The formation energy and mean nearest-neighbour distance of 6 crystals of space group I-42m are listed below. They were computed with VASP, using r2SCAN+D3(BJ). The mean atomic mass follows directly from the formula. No calculation is needed for it.

| crystal | formation energy (eV/atom) | mean atomic mass (u) | mean nearest-neighbour distance (Å) |
|---|---|---|---|
| NaAg2PS4 | −0.578 | 50 | 2.2630 |
| LiAg2PS4 | −0.568 | 48 | 2.2204 |
| CsAg2PS4 | −0.620 | 63 | 2.3502 |
| Si3GeO8 | −2.540 | 24 | 1.6521 |
| RbAg2PS4 | −0.647 | 58 | 2.3308 |
| KAg2PS4 | −0.654 | 52 | 2.3199 |

Every crystal holds the same place in the order by mean atomic mass as in the order by mean nearest-neighbour distance. Of all crystals in the table, CsAg2PS4 has the largest mean nearest-neighbour distance, at 2.3502 Å. The smallest mean nearest-neighbour distance belongs to Si3GeO8, at 1.6521 Å.